The following table summarizes the band gap and ionisation energy of 16 films that contain nitrogen, as calculated with GPAW 26.7.0 at the PBEsol level. The atomic positions and cell parameters had been optimized with r2SCAN before these calculations were performed.

```
crystal        crystal structure    film  band gap (eV)  ionisation energy (eV)
NaTaN2(11-20)               R-3m   7.8 Å           0.76                   3.743
CaCN2(11-20)                R-3m   7.4 Å           3.01                   4.594
AlN(001)               rock salt  10.1 Å           3.73                   4.922
Ga2AsN(11-20)               P3m1   7.1 Å           0.66                   4.980
In2AsN(100)               Pmn2_1   3.9 Å           1.72                   5.024
LiSi2N3(110)              Cmc2_1   4.6 Å           3.32                   5.041
InAlN2(11-20)               P3m1   8.3 Å           0.82                   5.299
NaNO2(100)                  Imm2   8.9 Å           2.23                   5.375
Al3SbPN(010)                  Cm   3.6 Å           1.78                   5.450
B3P2N(100)                  Imm2   9.0 Å           1.01                   5.511
CsCSN(100)                  Pnma  15.9 Å           4.20                   5.526
B4PN3(010)                    Cm   6.8 Å           1.14                   5.563
BN(10-10)               wurtzite   6.6 Å           4.26                   5.710
Si2GeN4(010)              P2_1/m   4.4 Å           0.66                   5.795
TaNO(001)                   C2/m  19.2 Å           1.62                   6.191
Si2N2O(010)               Cmc2_1   8.3 Å           3.20                   6.326
```

The lowest ionisation energy is obtained for NaTaN2(11-20), with 3.743 eV, and the highest for Si2N2O(010), with 6.326 eV. No clear relation between the ionisation energy and the band gap is apparent in this table.